Crystals of space group P6/mmm that contain hydrogen: lattice parameter c, density and mean nearest-neighbour distance

The table below lists the lattice parameter c, density and mean nearest-neighbour distance of 7 crystals of space group P6/mmm that contain hydrogen, all calculated with PET-OMat-S in UPET 0.3.1.

| crystal | c (Å) | density (g/cm³) | mean nearest-neighbour distance (Å) |
|---|---|---|---|
| ThPd2H2 | 3.6459 | 10.82 | 1.996 |
| ThCo2H2 | 3.7369 | 10.32 | 1.978 |
| ThCu2H2 | 3.7705 | 9.95 | 2.004 |
| ThFe2H2 | 3.7636 | 9.89 | 1.993 |
| ThV2H2 | 3.8349 | 8.59 | 2.045 |
| LaH2F | 4.6607 | 3.75 | 2.374 |
| ScH2Cl | 4.9540 | 2.51 | 2.163 |

Where the lattice parameter c is larger, the density is mostly lower. The tendency has exceptions, among them ThCu2H2 and ThFe2H2. Although the lattice parameter c of ThCu2H2 is larger, at 3.7705 Å against 3.7636 Å, its density is higher: 9.95 g/cm³ against 9.89 g/cm³. Looking at lattice parameter c alone, ScH2Cl leads with 4.9540 Å, and ThPd2H2 trails with 3.6459 Å.